The table below lists change in volume per atom and distance to the site's neighbours for 10 point defects in crystals that contain silicon. All values were calculated with r2SCAN in the unnamed plane-wave code.

| crystal | crystal structure | defect | change in volume (%) | mean distance to neighbours (Å) |
|---|---|---|---|---|
| Si4Ge3 | R3m | 12.5% P | -1.05 | 2.33 |
| Co3IrSi4 | R3 | Cu-doped, cell of 32 atoms | -0.77 | 2.55 |
| Si3Sn | P-4m2 | 10% In | -0.03 | 2.56 |
| SiSn2Pb | P2_1/m | Sb-doped, cell of 32 atoms | 0.20 | 2.84 |
| Si4GeSn | P3m1 | As-doped, cell of 24 atoms | 0.56 | 2.49 |
| MoSiC2 | P6_3mc | 12.5% Ta | 0.65 | 2.10 |
| HfSiO4 | I4_1/amd | Fe-doped, cell of 48 atoms | 1.12 | 1.76 |
| ThSi2 | I4_1/amd | 25% La | 1.27 | 3.19 |
| TiSi | Pnma | Pt-doped, cell of 32 atoms | 1.51 | 2.61 |
| TiSiC2 | R3m | Sb-doped, cell of 28 atoms | 3.09 | 2.13 |

The largest distance to the site's neighbours belongs to ThSi2 with 25% La, with 3.19 Å. The smallest belongs to Fe-doped HfSiO4, with 1.76 Å. Distance to the site's neighbours and change in volume per atom don't seem to be related here in any clear way. MoSiC2 with 12.5% Ta has a distance to the site's neighbours of 2.10 Å and Sb-doped TiSiC2 one of 2.13 Å, nearly the same. The change in volume per atom is 0.65 % for MoSiC2 with 12.5% Ta but 3.09 % for Sb-doped TiSiC2.